The following table collects the calculated density, formation energy and density of states near the Fermi level of 14 crystals that contain copper. The calculations were carried out in SIESTA at the AM05 level. Mean atomic masses are included for reference. They are fixed by the formula and are not calculated quantities.

| crystal | structure | density (g/cm³) | formation energy (eV/atom) | DOS within 0.2 eV of the Fermi level (states/eV per atom) | mean atomic mass (u) |
|---|---|---|---|---|---|
| CuBiTe2 | R3m | 6.68 | 0.1259 | 0.28 | 131.9 |
| InCu2Au | P4/mmm | 12.11 | −0.0484 | 0.26 | 109.7 |
| CuBiS2 | R3m | 6.02 | −0.0519 | 0.45 | 84.2 |
| InCu2 | I4/mmm | 9.28 | 0.0539 | 0.22 | 80.6 |
| TiCu6W | Pmm2 | 10.38 | 0.1271 | 0.37 | 76.6 |
| NiCu2Ag | P4/mmm | 9.92 | 0.1673 | 0.51 | 73.4 |
| Cu2GeSe3 | Imm2 | 5.46 | −0.1339 | 0.17 | 72.8 |
| TiNb2CoCu6 | P4mm | 8.67 | 0.0349 | 0.79 | 67.4 |
| TiNbCu6 | Pmm2 | 8.67 | −0.0183 | 0.49 | 65.3 |
| Cu2SeS | P-6m2 | 6.33 | −0.0033 | 0.68 | 59.5 |
| ScCu | Cmcm | 5.33 | −0.1897 | 0.77 | 54.3 |
| CuO | P4_2/mmc | 6.15 | −0.5482 | 0.54 | 39.8 |
| Mg3Cu2P2S | P4/mmm | 3.83 | −0.5506 | 0.41 | 36.8 |
| K2FeCuH6 | P4/mmm | 3.13 | 0.0128 | 0.46 | 20.4 |

Of all crystals listed, InCu2Au has the highest density (12.11 g/cm³) and K2FeCuH6 the lowest (3.13 g/cm³). Crystals with a higher density tend to have a higher mean atomic mass as well. An exception is TiNb2CoCu6 compared with CuBiS2. Although TiNb2CoCu6 has the higher density, 8.67 g/cm³ against 6.02 g/cm³, its mean atomic mass of 67.4 u is lower than the 84.2 u of CuBiS2. Although the atoms of CuBiS2 are heavier, it is the less dense of the two, because they occupy more room: 23.2 Å³ per atom, against 12.9 Å³ for TiNb2CoCu6. Density being mean atomic mass divided by volume per atom, this accounts for the difference completely. Another case of this kind concerns TiCu6W and CuBiTe2. Although the density of TiCu6W (10.38 g/cm³) is higher than that of CuBiTe2 (6.68 g/cm³), the mean atomic mass of TiCu6W, 76.6 u, is lower than the 131.9 u found for CuBiTe2. Comparing CuBiTe2 with TiCu6W, the heavier atoms of CuBiTe2 would raise its density, but its volume per atom of 32.8 Å³, compared with 12.3 Å³, lowers it by more. The lower density of CuBiTe2 results from this alone. A mean density of 9.24 g/cm³ is found for the 3 crystals that contain titanium, and one of 6.75 g/cm³ for the rest.